## Tabulated maximum shift of a host atom, defect formation energy and outward shift of the neighbours of point defects in crystals that contain titanium

For 14 point defects in crystals that contain titanium, the maximum shift of a host atom, defect formation energy and outward shift of the neighbours were calculated with r2SCAN in VASP. The results are given in the following table.

| crystal | crystal structure | defect | max. shift of a host atom (Å) | defect formation energy (eV) | mean outward shift of neighbours (Å) |
|---|---|---|---|---|---|
| TiNbO4 | Pmma | Ti-on-Nb antisite, cell of 24 atoms | 0.07 | -2.2 | -0.019 |
| HfTi3O8 | C222 | O vacancy (site 1 of 3), cell of 35 atoms | 0.13 | 6.0 | 0.007 |
| HfTiCN | R3m | Hf-on-Ti antisite, cell of 28 atoms | 0.04 | -0.2 | 0.033 |
| Zr2HfTiO8 | I-4 | Zr vacancy (4-fold site), cell of 23 atoms | 0.48 | 17.3 | 0.378 |
| TiSiC2 | P3m1 | C vacancy (site 2 of 6), cell of 35 atoms | 0.08 | 1.5 | -0.023 |
| HfTiAl4O10 | Amm2 | Al vacancy (site 1 of 2), cell of 47 atoms | 0.28 | 12.6 | 0.173 |
| TiTaAl6 | Cmmm | Ti-on-Ta antisite, cell of 32 atoms | 0.02 | -0.3 | -0.008 |
| HfTiO4 | Pmc2_1 | Ti vacancy, cell of 23 atoms | 1.12 | 16.4 | 0.368 |
| HfTi2TaSi8 | Pm | Hf-on-Ti antisite (site 2 of 2), cell of 24 atoms | 0.06 | 0.1 | 0.042 |
| HfTi4Pb5O15 | Cm | Ti-on-Pb antisite (site 2 of 5), cell of 25 atoms | 0.52 | -1.6 | -0.063 |
| TiSn3SeS7 | Cm | Sn vacancy (next to 6 S), cell of 23 atoms | 0.95 | 2.3 | -0.163 |
| TiTaNb2N4 | P3m1 | Ta vacancy, cell of 31 atoms | 0.21 | 3.5 | 0.089 |
| Ti2NbCN2 | Amm2 | Ti vacancy (site 1 of 4), cell of 23 atoms | 0.13 | 4.2 | 0.071 |
| HfTi2Si3C6 | P31m | Ti vacancy, cell of 35 atoms | 0.24 | 7.9 | -0.008 |

At 17.3 eV, the defect formation energy of the Zr vacancy in Zr2HfTiO8 is the highest in this set. That of the Ti-on-Nb antisite in TiNbO4, at -2.2 eV, is the lowest. As a rule, though not without exceptions, the crystals with the higher defect formation energy are also those with the larger outward shift of the neighbours. The tendency is not followed by the Sn vacancy in TiSn3SeS7 and the Ti-on-Ta antisite in TiTaAl6. Here the Sn vacancy in TiSn3SeS7 has the higher defect formation energy, 2.3 eV compared with -0.3 eV, while its outward shift of the neighbours of -0.163 Å is smaller than the value of -0.008 Å for the Ti-on-Ta antisite in TiTaAl6. The results for the Ti vacancy in HfTi2Si3C6 and the Hf-on-Ti antisite in HfTi2TaSi8 do not follow the tendency either. The Ti vacancy in HfTi2Si3C6 shows the higher defect formation energy of the two (7.9 eV compared with 0.1 eV), whereas its outward shift of the neighbours, at -0.008 Å, is smaller than the value of 0.042 Å obtained for the Hf-on-Ti antisite in HfTi2TaSi8. For the 8 crystals in the table that contain hafnium, the mean defect formation energy amounts to 7.3 eV. The remaining crystals average 1.5 eV. All defects considered are neutral. Their energies are given for atoms exchanged with the pure elements.